## Maximum atomic spin moment and gap between filled and empty levels, computed for niobium-doped crystals

Below you'll find the maximum atomic spin moment and gap between filled and empty levels of 15 niobium-doped crystals. Everything was calculated in the unnamed plane-wave code at the PBEsol level.

| crystal | crystal structure | defect | max. spin moment of an atom (μB) | gap between filled and empty levels (eV) |
|---|---|---|---|---|
| Zr2HfTiO8 | I-42m | Nb-doped, cell of 60 atoms | 0.448 | 0.456 |
| ZrHfSiGeO8 | I-4 | Nb-doped, cell of 48 atoms | 0.495 | 0.821 |
| K3NaSe2O8 | P-3m1 | Nb-doped, cell of 42 atoms | 0.372 | 0.000 |
| GaCuSe2 | I-42d | Nb-doped, cell of 40 atoms | 1.121 | 0.000 |
| AlAs | zinc blende | Nb-doped, cell of 54 atoms | 1.167 | 0.080 |
| LaAlO3 | R-3c | Nb-doped, cell of 40 atoms | 1.156 | 0.215 |
| ZnGeAs2 | I-42d | Nb-doped, cell of 40 atoms | 0.541 | 0.162 |
| Al2O3 | R-3c | Nb-doped, cell of 70 atoms | 1.058 | 0.250 |
| Cu2ZnSnSe4 | I-42m | Nb-doped, cell of 40 atoms | 0.524 | 0.000 |
| Zr3TiO8 | P-43m | Nb-doped, cell of 48 atoms | 0.205 | 0.000 |
| LiTaO3 | R3c | Nb-doped, cell of 40 atoms | 0.734 | 0.292 |
| GeO2 | rutile | Nb-doped, cell of 24 atoms | 0.461 | 0.000 |
| BaTiS4 | C2/c | Nb-doped, cell of 48 atoms | 0.327 | 0.184 |
| CuInS2 | I-42d | Nb-doped, cell of 32 atoms | 1.013 | 0.000 |
| Ge3N4 | P31c | Nb-doped, cell of 28 atoms | 0.389 | 0.000 |

Sorting by maximum atomic spin moment doesn't put gap between filled and empty levels in any recognisable order here. Averaged over the 3 crystals that contain zirconium, gap between filled and empty levels comes to 0.426 eV. For all the others it's 0.099 eV.